Scope: 17 point defects in crystals that contain fluorine. Quantities: outward shift of the neighbours and defect formation energy. Method: PET-OMat-S, run in UPET.

| crystal | crystal structure | defect | mean outward shift of neighbours (Å) | defect formation energy (eV) |
|---|---|---|---|---|
| AlF3 | ReO3 type | Al vacancy, cell of 31 atoms | 0.0 | 17.32 |
| Na6S2ClO8F | Fm-3m | S vacancy, cell of 35 atoms | -0.2 | 14.26 |
| CaF2 | fluorite | Ca vacancy, cell of 23 atoms | 0.2 | 13.46 |
| BaAlBO3F2 | P-62c | Ba vacancy, cell of 47 atoms | 0.1 | 10.56 |
| Ba3CaCl4F4 | I4mm | Ba vacancy (site 1 of 2), cell of 23 atoms | 0.4 | 8.75 |
| KBiF6 | Ia-3 | K vacancy, cell of 31 atoms | 0.1 | 7.18 |
| CsCdF3 | cubic perovskite | Cd vacancy, cell of 39 atoms | 0.2 | 6.69 |
| PbF2 | R-3m | Pb vacancy, −3% biaxial strain in the (111) plane, cell of 23 atoms | 0.4 | 5.23 |
| Cs2SiF6 | Fm-3m | Cs vacancy, cell of 35 atoms | 0.1 | 4.85 |
| ZnCdCu2F8 | Cccm | Cu vacancy (site 1 of 2), cell of 23 atoms | 0.2 | 4.25 |
| NaBiBr2F2 | P4mm | Na vacancy, +2% biaxial strain in the (001) plane, cell of 23 atoms | 0.1 | 3.95 |
| Na2BrF | R-3m | Na vacancy, cell of 51 atoms | 0.3 | 2.32 |
| BeF2 | P3_121 | F vacancy, cell of 26 atoms | -0.1 | 2.22 |
| BaZnAsF | P4/nmm | Zn vacancy, cell of 31 atoms | 0.0 | 1.76 |
| MgF2 | rutile | F vacancy, cell of 23 atoms | 0.0 | 1.60 |
| Ta2F | Fmmm | Ta vacancy, cell of 35 atoms | 0.1 | 1.58 |
| LiF | rock salt | F vacancy, cell of 31 atoms | 0.0 | 0.99 |

For these crystals, the outward shift of the neighbours is not a useful indicator of the defect formation energy. Of all entries, the Al vacancy in AlF3 has the highest defect formation energy (17.32 eV). The lowest belongs to the F vacancy in LiF (0.99 eV).

The defects are neutral. Their energies are for atoms exchanged with the pure elements.